Table of calculated electron affinity and mean nearest-neighbour distance: films with (100) faces

Calculations with PBE in GPAW 26.7.0 were carried out for 12 films with (100) faces. The resulting electron affinity and mean nearest-neighbour distance are summarized in the table.

```
crystal          crystal structure    film  electron affinity (eV)  mean nearest-neighbour distance (Å)
SiO2(100)                 P4_32_12  10.2 Å                    4.87                               1.5965
TiSiO4(100)                 Pmn2_1   8.5 Å                    4.03                               1.7454
Si3Ge2C(100)                  Imm2   3.6 Å                    4.16                               1.9995
HfO2(100)                 P4_2/mnm   9.7 Å                    3.58                               2.0225
ZrHfO4(100)                   Pmmn   5.4 Å                    2.27                               2.0691
CuAgAs2S2(100)              Pmn2_1   3.9 Å                    4.76                               2.2766
Al2GaSbAs2(100)              I-4m2   8.4 Å                    4.05                               2.5096
Ga3SbAs2(100)                I-4m2   6.3 Å                    4.59                               2.5319
ZnCd2Se3(100)                I-4m2   8.5 Å                    4.26                               2.5373
AlIn2SbAs2(100)               Imm2   4.4 Å                    3.81                               2.5692
Pb6SeS5(100)                  C2/m  19.2 Å                    4.10                               2.8711
Cs2Se3(100)                 Cmc2_1  16.2 Å                    3.52                               2.8826
```

A clear correlation between mean nearest-neighbour distance and electron affinity is not found in the present data.